For 9 point defects in crystals that contain silicon, the defect formation energy, outward shift of the neighbours and maximum shift of a host atom were calculated with SevenNet-l3i5 using SevenNet 0.13.0, and the results are collected in the following table.

| crystal | crystal structure | defect | defect formation energy (eV) | mean outward shift of neighbours (Å) | max. shift of a host atom (Å) |
|---|---|---|---|---|---|
| ZnSiO3 | C2/m | Si vacancy, cell of 29 atoms | 12.77 | 0.2 | 0.981 |
| TiTaSi4 | F222 | Ti-on-Ta antisite, cell of 36 atoms | -0.36 | 0.0 | 0.040 |
| Pt6SiGe2 | P-62m | Pt-on-Ge antisite, cell of 27 atoms | 0.94 | 0.1 | 0.389 |
| Sc2Si2O7 | C2/m | O vacancy (site 3 of 3), cell of 32 atoms | 6.47 | -0.3 | 0.251 |
| Si3GeSnC3 | P3m1 | C vacancy (next to 4 Si), cell of 31 atoms | -0.23 | -0.2 | 1.379 |
| Si5Ge3 | R3m | Si-on-Ge antisite (site 1 of 3), cell of 32 atoms | -0.06 | 0.0 | 0.045 |
| Si2GeN4 | Cc | N vacancy (site 2 of 4), cell of 27 atoms | 3.59 | -0.1 | 0.373 |
| SiGe | Pmma | Si vacancy, +3% biaxial strain in the (010) plane, cell of 31 atoms | 2.18 | -0.2 | 0.336 |
| Si9Ge | Cm | Si vacancy (site 7 of 9), cell of 29 atoms | 2.16 | -0.2 | 0.353 |

In this set, the Si vacancy in ZnSiO3 stands at the top in outward shift of the neighbours, with 0.2 Å, and the O vacancy in Sc2Si2O7 at the bottom, with -0.3 Å. Knowing the outward shift of the neighbours of a crystal in this table does not allow a reliable guess at its maximum shift of a host atom.

Each defect is taken to be neutral, and its energy is computed for atoms exchanged with the pure elements.